With VASP, the mean nearest-neighbour distance and density were computed at the r2SCAN level for 10 crystals of three elements, which are collected in the following table. The mean atomic mass is not a calculated result but follows directly from the chemical formula.

\begin{tabular}{lrrr}
\hline
crystal & mean nearest-neighbour distance (Å) & mean atomic mass (u) & density (g/cm³) \\
\hline
MgPbSe2 (P4/mmm) & 2.95 & 97.4 & 6.3 \\
WSiSn (Cm) & 2.66 & 110.2 & 11.1 \\
Cu2PbS2 (I4/mmm) & 2.54 & 79.7 & 7.4 \\
Al2SbP (Cm) & 2.45 & 51.7 & 3.5 \\
Zr4SiN3 (P2/m) & 2.30 & 54.4 & 6.4 \\
V2GeC (P6\_3/mmc) & 2.18 & 46.6 & 6.6 \\
Sc3AlN4 (P2/m) & 2.17 & 27.2 & 4.2 \\
AlNi3C (Pm-3m) & 2.02 & 43.0 & 6.8 \\
Ba2BeN2 (I4/mmm) & 2.00 & 62.3 & 5.1 \\
VWO4 (Pnc2) & 1.95 & 49.8 & 7.7 \\
\hline
\end{tabular}

The largest mean nearest-neighbour distance in the table is found for MgPbSe2 (2.95 Å), the smallest for VWO4 (1.95 Å). In general, a higher mean atomic mass goes with a larger mean nearest-neighbour distance in this table, although the relation does not hold for every pair. Against this tendency, the mean nearest-neighbour distance of Ba2BeN2 (2.00 Å) is smaller than that of V2GeC (2.18 Å), even though the mean atomic mass of Ba2BeN2 (62.3 u) is higher than that of V2GeC (46.6 u).